A table of electron affinity and minimum direct gap for films with (010) faces that contain tin

To get a feel for how such data can be read, we start from a table of 8 films with (010) faces that contain tin. Their electron affinity and minimum direct gap were calculated with HSE06@PBE in GPAW. Before these calculations, the crystal structures had already been relaxed with a different method, PBEsol.

| crystal | crystal structure | film | electron affinity (eV) | minimum direct gap (eV) |
|---|---|---|---|---|
| Mg2SnO4(010) | Pbam | 14.7 Å | 3.31 | 4.8 |
| Ge3SnTe2Se2(010) | Cm | 10.3 Å | 3.92 | 1.0 |
| SnSiO4(010) | Pc | 5.3 Å | 5.11 | 4.7 |
| Ge4SnTe5(010) | Cm | 6.3 Å | 4.12 | 0.7 |
| GeSnO4(010) | Cmmm | 6.6 Å | 6.19 | 2.9 |
| Si5Sn(010) | Imm2 | 17.8 Å, H-capped | 3.46 | 1.1 |
| Cd2SnO4(010) | Pbam | 5.0 Å | 4.66 | 2.2 |
| GeSnN2(010) | Ima2 | 11.5 Å | 3.58 | 1.6 |

If we compare the minimum direct gap with the electron affinity, no clear pattern appears in these data. If we sort the table by electron affinity, GeSnO4(010) comes out on top with 6.19 eV, and Mg2SnO4(010) sits at the bottom with 3.31 eV.